The mean nearest-neighbour distance and phonon-limited resistivity at 300 K of crystals that contain yttrium

The table below listed the mean nearest-neighbour distance and phonon-limited resistivity at 300 K of 16 crystals that contain yttrium, all calculated with r2SCAN in the unnamed code.

| crystal | structure | mean nearest-neighbour distance (Å) | resistivity from phonons at 300 K (μΩ cm) |
|---|---|---|---|
| YPt6B2 | P6/mmm | 2.24 | 8.2 |
| Y3InO | Pm-3m | 2.58 | 31.0 |
| Y3AlO | Pm-3m | 2.56 | 31.1 |
| Y3Zn2Ag | P4/mmm | 3.09 | 47.0 |
| Y3MgO | Pm-3m | 2.62 | 29.2 |
| Y3ZrN4 | Cmmm | 2.36 | 16.5 |
| Y6Al2C | Fm-3m | 2.62 | 79.6 |
| YNi2 | cubic Laves | 2.66 | 23.8 |
| Y3Zn2Pd | P4/mmm | 3.05 | 35.7 |
| YSe | rock salt | 2.88 | 43.7 |
| YGe | Cmcm | 2.83 | 28.8 |
| Y3Mg2In | P-3m1 | 3.22 | 45.3 |
| La3YN | Pm-3m | 2.84 | 55.8 |
| YCu5 | P6/mmm | 2.55 | 8.9 |
| Y3HfN4 | Cmmm | 2.34 | 15.4 |
| Y3Mg2Zn | P-3m1 | 3.19 | 52.4 |

- The phonon-limited resistivity at 300 K was highest for Y6Al2C and lowest for YPt6B2, with values of 79.6 μΩ cm and 8.2 μΩ cm.
- As a rule, though not without exceptions, the crystals with the larger mean nearest-neighbour distance were also those with the higher phonon-limited resistivity at 300 K.
- This did not hold for Y3Zn2Pd and Y6Al2C. Although the mean nearest-neighbour distance was larger for Y3Zn2Pd (3.05 Å) than for Y6Al2C (2.62 Å), the phonon-limited resistivity at 300 K of Y3Zn2Pd (35.7 μΩ cm) was lower than that of Y6Al2C (79.6 μΩ cm).